# Maximum gap near the Fermi level and maximum shift of a host atom of point defects in crystals that contain titanium

The workflow computed maximum gap near the Fermi level and maximum shift of a host atom for 8 point defects in crystals that contain titanium. It used LDA as the method and Quantum ESPRESSO as the program. The results are collected in the following table.

<table>
<tr><th>crystal</th><th>crystal structure</th><th>defect</th><th>max. gap near the Fermi level (eV)</th><th>max. shift of a host atom (Å)</th></tr>
<tr><td>TiSiO4</td><td>Cmmm</td><td>O vacancy (next to 2 Si and 1 Ti), cell of 23 atoms</td><td>1.510</td><td>0.32</td></tr>
<tr><td>ZrTi2Pb3O9</td><td>P4mm</td><td>Zr interstitial, cell of 31 atoms</td><td>0.909</td><td>1.00</td></tr>
<tr><td>BaTiO3</td><td>cubic perovskite</td><td>O vacancy, cell of 39 atoms</td><td>2.010</td><td>0.12</td></tr>
<tr><td>HfTi3O8</td><td>Pm</td><td>O vacancy (site 8 of 8), cell of 23 atoms</td><td>2.328</td><td>0.37</td></tr>
<tr><td>TiO2</td><td>Pbcn</td><td>O interstitial, cell of 25 atoms</td><td>2.438</td><td>0.80</td></tr>
<tr><td>TiBrCl</td><td>P4/nmm</td><td>Cl vacancy, cell of 23 atoms</td><td>0.272</td><td>0.32</td></tr>
<tr><td>KLaTi2O6</td><td>P4/mmm</td><td>K vacancy, cell of 39 atoms</td><td>1.945</td><td>0.04</td></tr>
<tr><td>Hf3TiO8</td><td>I-42m</td><td>Hf vacancy (4-fold site), cell of 23 atoms</td><td>3.549</td><td>0.40</td></tr>
</table>

Knowing the maximum shift of a host atom of a crystal in this table says little about its maximum gap near the Fermi level.